## Calculated effective electron mass and band gap of crystals that contain barium

This table brings together the effective electron mass and band gap of 7 crystals that contain barium. The numbers come from calculations with PBEsol in Quantum ESPRESSO. Before these calculations, all structures had been relaxed with PBE. Unlike the other columns, the mean atomic mass is taken straight from the formula.

```
crystal             mean atomic mass (u)  electron mass (mₑ)  band gap (eV)
BaAl2B2O7 (R32)                     27.1                0.54            4.6
BaSnF4 (P2_1)                       55.3                0.96            3.9
BaLaGaO4 (I4mm)                     58.6                0.62            3.0
BaSrZrTiO6 (Pmm2)                   46.0                0.65            2.4
BaTiO3 (P4mm)                       46.6                0.63            1.8
BaPbSeS (R3m)                      113.9                0.25            1.6
CsBa2AsCl2 (P-6m2)                  92.2                0.31            1.0
```

On the whole, the mean atomic mass and the band gap run against each other: where the mean atomic mass is higher, the band gap tends to be smaller. Compare BaSnF4 with BaSrZrTiO6: the mean atomic mass is higher for BaSnF4 (55.3 u against 46.0 u), while the band gap is larger (3.9 eV against 2.4 eV). BaAl2B2O7 stands out with the largest band gap in the table (4.6 eV), and CsBa2AsCl2 has the smallest band gap (1.0 eV).